### Calculated band gaps for crystals that contain fluorine

Using PySCF at the PBE+D3(BJ) level, we computed the band gaps of 7 crystals that contain fluorine. The table collects these results. Before the calculations, all structures were relaxed with a different method, PBE. The column with the mean atomic mass comes straight from the formula, not from the calculations. As a rule, PBE+D3(BJ) gives band gaps that are smaller than those found in measurements.

| crystal | structure | mean atomic mass (u) | band gap (eV) |
|---|---|---|---|
| RbF | CsCl type | 52 | 5.86 |
| RbF | rock salt | 52 | 5.46 |
| RbF | P6_3/mmc | 52 | 4.96 |
| RbF | zinc blende | 52 | 4.67 |
| LiAgF2 | P6_3/mmc | 38 | 1.67 |
| LiAgF2 | P3m1 | 38 | 1.66 |
| LiAgF2 | I-42d | 38 | 1.32 |

Of the crystals in the table, RbF (CsCl type) has the largest band gap, 5.86 eV, and LiAgF2 (I-42d) has the smallest, 1.32 eV. In most cases, the crystal with the larger band gap also has the higher mean atomic mass.